The table summarizes rev-vdW-DF2 results from CP2K 2026.2 for the mean nearest-neighbour distance and maximum zone-centre phonon frequency without LO shift of 8 crystals that contain aluminium.

\begin{tabular}{lrr}
\hline
crystal & mean nearest-neighbour distance (Å) & max. phonon at Γ, no LO shift (cm⁻¹) \\
\hline
YAl3 (Fm-3m) & 2.9749 & 240.1 \\
NbAl (Cmmm) & 2.8254 & 311.9 \\
AlMo (Cmmm) & 2.6980 & 353.6 \\
Zn2AlAuTe4 (I-42m) & 2.6763 & 295.2 \\
Al2Ru (Fddd) & 2.5842 & 457.5 \\
Al2Ga2SbAs3 (P-4m2) & 2.5206 & 361.0 \\
Al2TeC (R3m) & 2.1530 & 677.2 \\
AlPS4 (P-42c) & 2.1133 & 570.4 \\
\hline
\end{tabular}

The maximum zone-centre phonon frequency without LO shift and the mean nearest-neighbour distance tend to run counter to each other, with a higher maximum zone-centre phonon frequency without LO shift generally accompanied by a smaller mean nearest-neighbour distance. Not every crystal follows this pattern. Compare NbAl and Zn2AlAuTe4, whose maximum zone-centre phonon frequency without LO shift values are 311.9 cm⁻¹ and 295.2 cm⁻¹, respectively. Although the maximum zone-centre phonon frequency without LO shift of NbAl is higher, its mean nearest-neighbour distance (2.8254 Å) is larger than that of Zn2AlAuTe4 (2.6763 Å). At one end of the range sits YAl3, with a mean nearest-neighbour distance of 2.9749 Å. At the other end is AlPS4, with 2.1133 Å.